The table lists the linear thermal expansion coefficient at 300 K, Poisson's ratio, elastic constant C11 and shear modulus of 8 crystals that contain indium, calculated with PET-OMAD-S in UPET.

\begin{tabular}{lrrrrr}
\hline
crystal & structure & linear thermal expansion at 300 K (×10⁻⁶/K) & Poisson's ratio & C11 (GPa) & shear modulus (GPa) \\
\hline
LuIn3 & Cu3Au type & 16 & 0.36 & 80.59 & 20 \\
Cs2NaInF6 & Fm-3m & 31 & 0.27 & 62.26 & 20 \\
InAg3 & Cu3Au type & 16 & 0.40 & 108.64 & 21 \\
HfInAg2 & Heusler & 15 & 0.40 & 119.75 & 25 \\
ScInAg2 & Heusler & 18 & 0.35 & 103.84 & 30 \\
Al3InAs4 & P-43m & 4 & 0.28 & 90.80 & 32 \\
ScInN2 & I-42d & 3 & 0.36 & 171.17 & 43 \\
ScIn3N4 & Pm-3m & 10 & 0.25 & 300.21 & 108 \\
\hline
\end{tabular}

Where the elastic constant C11 is higher, the shear modulus is mostly higher too. Contrary to this tendency, the shear modulus of InAg3 (21 GPa) is lower than that of Al3InAs4 (32 GPa), even though the elastic constant C11 of InAg3 (108.64 GPa) is higher than that of Al3InAs4 (90.80 GPa). Of the crystals listed, ScIn3N4 has the highest elastic constant C11 (300.21 GPa) and Cs2NaInF6 the lowest (62.26 GPa).